### Point defects in crystals that contain copper: distance to the site's neighbours, density of states near the Fermi level and change in volume per atom

Below are distance to the site's neighbours, density of states near the Fermi level and change in volume per atom of 11 point defects in crystals that contain copper, calculated with PBEsol using GPAW 26.7.0.

```
crystal    crystal structure                                            defect  mean distance to neighbours (Å)  DOS within 0.4 eV of the Fermi level (states/eV per atom)  change in volume (%)
Ga2Cu                 P4/mmm  25% Pt, −0.75% biaxial strain in the (001) plane                            2.679                                                      0.262                  1.09
SrGaCu2                 R-3m                                          12.5% Cd                            2.561                                                      0.456                  1.08
Al2NiCu               P4/mmm                                          12.5% Pt                            2.560                                                      0.242                  1.56
CuSe2                   Pnnm                                             25% S                            2.375                                                      0.457                 -3.96
TiAl3CuPt               Amm2                                            25% Zn                            2.751                                                      0.481                  0.70
Ti2Cu                 I4/mmm                                          11.1% Au                            2.783                                                      0.765                  1.49
CuS                 P6_3/mmc                                           16.7% N                            2.045                                                      0.360                 -7.88
Al6Cu2Ru                Cmmm                                          4.17% Pb                            2.634                                                      0.433                  1.77
Al6CuPt2               P-3m1                                          16.7% Ge                            2.790                                                      0.322                  0.15
ZrCuSiAs              P4/nmm                                            25% Ga                            2.720                                                      0.214                  0.61
CuAu3                   Cmmm                                            25% Pt                            2.845                                                      0.305                  1.18
```

Sorting the table by change in volume per atom leaves the distance to the site's neighbours without any clear pattern. Distance to the site's neighbours ranges from 2.045 Å for CuS with 16.7% N up to 2.845 Å for CuAu3 with 25% Pt.